For 14 crystals of space group P4/mmm, we calculated the basal-plane Drude plasma energy and volume per atom with PBEsol, using the unnamed code. The results are collected in the table below.

```
crystal   basal-plane Drude plasma energy (eV)  volume per atom (Å³)
AlCu3                                    8.818                 11.97
InCu2Au                                  8.544                 15.04
NbMoSi4                                  4.156                 13.84
Ti3Cu2Mo                                 4.414                 14.47
Al3Co2Ru                                 4.604                 11.96
NbRh                                     7.658                 15.33
Ti2CuW                                   4.872                 14.82
Nb3W                                     8.326                 16.94
CoNiSn2                                  4.899                 15.18
HfTiSi2                                  2.278                 17.40
CuSn3                                    9.474                 22.17
Y3Zn2Ag                                  3.362                 22.14
Zr2Hf2O                                  4.846                 17.94
ZnNiCu2                                  6.498                 11.40
```

The data give no clear sign that the basal-plane Drude plasma energy depends on the volume per atom. The volume per atom ranges from 11.40 Å³ for ZnNiCu2 to 22.17 Å³ for CuSn3.